The following table gives calculated minimum direct gaps for 9 crystals of three elements. The calculations used PBE0 and were carried out in the unnamed code. The structures used here were first relaxed with PBE+D3(BJ). The tabulated values were then calculated on those fixed structures. Unlike the other columns, the mean atomic mass needs no calculation, since the formula alone determines it.

```
crystal          minimum direct gap (eV)  mean atomic mass (u)
SiGeF8 (C2/m)                       7.59                    25
LuYCl6 (C2)                         6.91                    60
GePbF8 (C2/m)                       5.00                    43
Cu2WS4 (P-42m)                      3.32                    63
ZnHgI4 (P-4m2)                      3.17                   129
W2SeS3 (Cm)                         2.73                    90
WMo3Se8 (P-6m2)                     2.57                    92
W2Te3Se (P3m1)                      2.08                   138
In2SeS (P-3m1)                      2.00                    85
```

Of the crystals listed, SiGeF8 has the largest minimum direct gap (7.59 eV) and In2SeS has the smallest minimum direct gap (2.00 eV). The table shows an inverse tendency between minimum direct gap and mean atomic mass. A larger minimum direct gap mostly comes with a lower mean atomic mass. When ZnHgI4 and In2SeS are compared, the tendency is reversed: ZnHgI4 has the larger minimum direct gap, 3.17 eV against 2.00 eV, yet its mean atomic mass is higher, 129 u against 85 u.